The density of states near the Fermi level, longitudinal speed of sound and transverse speed of sound given here for 8 crystals of space group Cmmm are results of PBEsol calculations run in CP2K. The mean atomic mass is given by the composition and needs no calculation.

```json
[
  {"crystal": "AuSn", "DOS within 0.2 eV of the Fermi level (states/eV per atom)": 0.45, "longitudinal speed of sound (km/s)": 2.864, "transverse speed of sound (km/s)": 0.825, "mean atomic mass (u)": 157.8},
  {"crystal": "WMo", "DOS within 0.2 eV of the Fermi level (states/eV per atom)": 0.54, "longitudinal speed of sound (km/s)": 5.763, "transverse speed of sound (km/s)": 3.105, "mean atomic mass (u)": 139.9},
  {"crystal": "TaAl", "DOS within 0.2 eV of the Fermi level (states/eV per atom)": 0.34, "longitudinal speed of sound (km/s)": 4.934, "transverse speed of sound (km/s)": 2.597, "mean atomic mass (u)": 104.0},
  {"crystal": "Ta2S5", "DOS within 0.2 eV of the Fermi level (states/eV per atom)": 0.53, "longitudinal speed of sound (km/s)": 5.110, "transverse speed of sound (km/s)": 2.756, "mean atomic mass (u)": 74.6},
  {"crystal": "AlMo", "DOS within 0.2 eV of the Fermi level (states/eV per atom)": 0.55, "longitudinal speed of sound (km/s)": 6.670, "transverse speed of sound (km/s)": 3.546, "mean atomic mass (u)": 61.5},
  {"crystal": "NbSi", "DOS within 0.2 eV of the Fermi level (states/eV per atom)": 0.52, "longitudinal speed of sound (km/s)": 6.595, "transverse speed of sound (km/s)": 3.469, "mean atomic mass (u)": 60.5},
  {"crystal": "NbAl", "DOS within 0.2 eV of the Fermi level (states/eV per atom)": 0.46, "longitudinal speed of sound (km/s)": 6.472, "transverse speed of sound (km/s)": 3.550, "mean atomic mass (u)": 59.9},
  {"crystal": "NbWO4", "DOS within 0.2 eV of the Fermi level (states/eV per atom)": 0.47, "longitudinal speed of sound (km/s)": 7.316, "transverse speed of sound (km/s)": 3.905, "mean atomic mass (u)": 56.8}
]
```

The transverse speed of sound and the longitudinal speed of sound tend to rise together across the table. The tendency does not hold for NbAl and AlMo. Although NbAl has a higher transverse speed of sound, 3.550 km/s against 3.546 km/s, its longitudinal speed of sound of 6.472 km/s is lower than the 6.670 km/s of AlMo. Averaged over the 3 crystals that contain niobium, the longitudinal speed of sound is 6.794 km/s. The remaining crystals average 5.068 km/s.